For each of 8 crystals that contain oxygen, the table gives the formation energy, effective electron mass and band gap as calculated with PBEsol in the unnamed code.

```
crystal       structure  formation energy (eV/atom)  electron mass (mₑ)  band gap (eV)
Lu3YO6               Cm                      −3.557                0.42            4.0
Sr3P2O8            R-3m                      −2.989                0.44            5.6
ZrHf2GeO8          Amm2                      −2.959                0.73            2.6
NbAlO4           Cmc2_1                      −2.677                2.17            3.0
Mg2Zn2SiSnO8       Imm2                      −2.127                0.28            1.9
SiSn2PbO8            P2                      −1.672                0.17            0.8
TiC2O6             C222                      −1.596                1.90            2.8
SnC2O6             C222                      −0.893                0.65            2.3
```

Where the formation energy is higher, the band gap is generally smaller. One departure from the tendency involves TiC2O6 and Mg2Zn2SiSnO8. Although TiC2O6 has the higher formation energy of the two, at −1.596 eV/atom against −2.127 eV/atom, its band gap of 2.8 eV is larger than the 1.9 eV of Mg2Zn2SiSnO8. Although their formation energies are almost equal, at −2.989 eV/atom and −2.959 eV/atom, Sr3P2O8 and ZrHf2GeO8 differ clearly in band gap: 5.6 eV against 2.6 eV. The highest formation energy in the table belongs to SnC2O6, at −0.893 eV/atom, and the lowest to Lu3YO6, at −3.557 eV/atom. The mean formation energy is −1.564 eV/atom for the 3 crystals that contain tin and −2.756 eV/atom for the remainder.

Calculations with PBEsol generally underestimate band gaps relative to measurement.